## Results for crystals of two elements: band gap and effective electron mass

The table lists the band gap and effective electron mass of 8 crystals of two elements. All values were calculated with MVS in VASP 6.6.1. The crystal structures were relaxed beforehand with HSE06+D3.

```
crystal  structure  band gap (eV)  electron mass (mₑ)
WS2       P6_3/mmc            1.3               0.547
BaO      rock salt            2.4               0.506
SnS2        P6_3mc            2.2               0.439
MoSe2     P6_3/mmc            1.0               0.577
GaSe         P-6m2            2.1               0.506
SnSe2       P6_3mc            1.4               0.355
CO2         rutile            7.8               0.702
PbO           Pbcm            2.7               0.364
```

For CO2, the effective electron mass is 0.702 mₑ. No other crystal here reaches that. At the other end stands SnSe2, with 0.355 mₑ. Here the effective electron mass does not follow the band gap in any clear pattern.